The following table summarises surface energy and mean nearest-neighbour distance for 12 films that contain titanium. The values were computed in SevenNet 0.13.0 at the SevenNet-l3i5 level.

| crystal | crystal structure | film | surface energy (J/m²) | mean nearest-neighbour distance (Å) |
|---|---|---|---|---|
| TiW6(110) | C2/m | 8.6 Å | 4.011 | 2.51 |
| TiW(100) | Cmmm | 11.0 Å | 2.746 | 2.67 |
| TiNi2W(110) | P4/mmm | 5.6 Å | 2.182 | 2.57 |
| TiMo(100) | Cmmm | 11.1 Å | 2.133 | 2.67 |
| Ti2Co(100) | I4/mmm | 11.8 Å | 2.120 | 2.51 |
| TiSi2(001) | Cmcm | 5.4 Å | 1.779 | 2.58 |
| TiSi(010) | Cmmm | 16.4 Å | 1.224 | 2.64 |
| TiIrO4(010) | P2_1/c | 4.6 Å | 1.135 | 1.87 |
| TiNbN2(11-20) | P3m1 | 4.8 Å | 1.126 | 1.94 |
| TiNbO4(100) | Cmmm | 9.9 Å | 0.804 | 1.94 |
| HfTiO4(100) | I-4m2 | 7.8 Å | 0.688 | 1.91 |
| TiVO4(010) | Cmmm | 6.6 Å | 0.346 | 1.86 |

For TiW6(110), a surface energy of 4.011 J/m² is obtained, the highest in the table. The lowest, 0.346 J/m², is obtained for TiVO4(010). Crystals with a higher surface energy tend to have a larger mean nearest-neighbour distance as well, though not without exceptions. One departure from this is found for TiW6(110) compared with TiSi(010). The surface energy is higher for TiW6(110) (4.011 J/m² against 1.224 J/m²), but the mean nearest-neighbour distance is smaller (2.51 Å against 2.64 Å). If the table is divided, the 3 crystals that contain tungsten give a mean surface energy of 2.980 J/m², and the others give 1.262 J/m².